## Results for crystals that contain hafnium: minimum direct gap and density

For 15 crystals that contain hafnium, the minimum direct gap and density were calculated with LDA using GPAW 26.7.0. The results are tabulated below.

| crystal | minimum direct gap (eV) | density (g/cm³) |
|---|---|---|
| HfAlAu (half-Heusler) | 0.7 | 11.361 |
| Hf3SnO8 (P-4m2) | 2.8 | 10.088 |
| Hf3TiO8 (I-42m) | 3.6 | 9.420 |
| ZrHf3O8 (C2/m) | 3.8 | 8.560 |
| HfSnO3 (R3m) | 2.7 | 8.317 |
| Hf2SiGeO8 (C2/m) | 1.6 | 7.836 |
| HfTiO4 (Pc) | 3.0 | 7.690 |
| HfSiO4 (Cmmm) | 1.7 | 7.511 |
| HfGe2SnO8 (Cmm2) | 2.0 | 7.460 |
| Ba4HfSnO8 (C2/m) | 3.6 | 7.273 |
| HfTiO4 (P2_1/c) | 2.2 | 7.232 |
| HfTiO4 (Cmmm) | 2.3 | 7.219 |
| HfSiN2O (Cc) | 3.6 | 5.610 |
| HfSnS4 (P-3m1) | 1.4 | 5.557 |
| HfSi5N8 (I-4) | 3.5 | 4.952 |

No clear relation between the density and the minimum direct gap appeared in this table. For the 4 entries that contain silicon, the mean density came to 6.477 g/cm³. For the others it came to 8.198 g/cm³. The density was highest for HfAlAu, with 11.361 g/cm³, and lowest for HfSi5N8, with 4.952 g/cm³. The density hardly differed between Ba4HfSnO8 (7.273 g/cm³) and HfTiO4 (Cmmm) (7.219 g/cm³), while the minimum direct gap did: 3.6 eV against 2.3 eV.